### Point defects in crystals that contain silicon, calculated density of states near the Fermi level and distance to the site's neighbours

For 9 point defects in crystals that contain silicon, density of states near the Fermi level and distance to the site's neighbours were calculated with r2SCAN using VASP 6.6.1 and are tabulated below.

```
crystal     crystal structure                      defect  DOS within 0.4 eV of the Fermi level (states/eV per atom)  mean distance to neighbours (Å)
TaW3Si8                P4/mmm  Nb-doped, cell of 24 atoms                                                      0.212                            2.666
Co2NiSi6                P-3m1                    4.17% As                                                      0.219                            2.328
Co3Si                P6_3/mmc  Sb-doped, cell of 24 atoms                                                      1.105                            2.523
Pt4SiGe3                   Pm                    6.25% Ag                                                      0.277                            2.760
Ta2NbSi6                 C222  Hf-doped, cell of 36 atoms                                                      0.281                            2.728
Pd2Si                   P-62m                    16.7% Ga                                                      0.280                            2.542
HfTiSi4                  Amm2                      25% Ga                                                      0.278                            2.682
Zr2Mo2SiC3             P6_3mc                      25% Al                                                      0.348                            2.901
Ni2PtIrSi4                 Pm                    12.5% As                                                      0.283                            2.572
```

The distance to the site's neighbours does not follow the density of states near the Fermi level in any clear way here.